Young's modulus, elastic constant C11, band gap and elastic constant C12 of crystals of space group R3m

The Young's modulus, elastic constant C11, band gap and elastic constant C12 of 13 crystals of space group R3m were calculated with GFN1-xTB in tblite 0.8.0 and are gathered in the table that follows.

\begin{tabular}{lrrrr}
\hline
crystal & Young's modulus (GPa) & C11 (GPa) & band gap (eV) & C12 (GPa) \\
\hline
NbMoS4 & 52.56 & 131.9 & 0.00 & 41.4 \\
BN & 195.57 & 838.5 & 4.03 & 238.8 \\
Si7Ge3 & 109.19 & 144.5 & 0.42 & 52.8 \\
Si5Ge2Pb & 68.02 & 95.9 & 0.00 & 40.3 \\
AlB4N5 & 510.19 & 613.0 & 1.05 & 134.8 \\
Si4GePbN8 & 345.35 & 397.0 & 1.82 & 92.1 \\
Si4Ge5Sn & 86.13 & 119.0 & 0.00 & 49.2 \\
B5P3N2 & 367.47 & 403.2 & 0.80 & 134.5 \\
Si6GeSn & 96.29 & 136.2 & 0.00 & 60.9 \\
GeSnC8 & 306.71 & 524.1 & 0.00 & 153.7 \\
ZrSi4GeN8 & 335.37 & 397.5 & 1.58 & 97.7 \\
HfSi4PbN8 & 228.45 & 294.6 & 1.56 & 108.2 \\
Si4GeSnN8 & 388.18 & 424.5 & 2.85 & 94.3 \\
\hline
\end{tabular}

No crystal here exceeds BN in elastic constant C11, and none falls below Si5Ge2Pb, whose value of 95.9 GPa compares with 838.5 GPa for BN. The elastic constant C11 and the elastic constant C12 move largely in step, and a higher elastic constant C12 is found mostly among the crystals whose elastic constant C11 is higher.

Among the crystals that break the pattern are Si4GeSnN8 and HfSi4PbN8, where a higher elastic constant C11 for Si4GeSnN8 (424.5 GPa against 294.6 GPa) goes with a lower elastic constant C12 (94.3 GPa against 108.2 GPa). The 3 crystals that contain boron have a mean elastic constant C11 of 618.2 GPa, while the remaining ones average 266.5 GPa.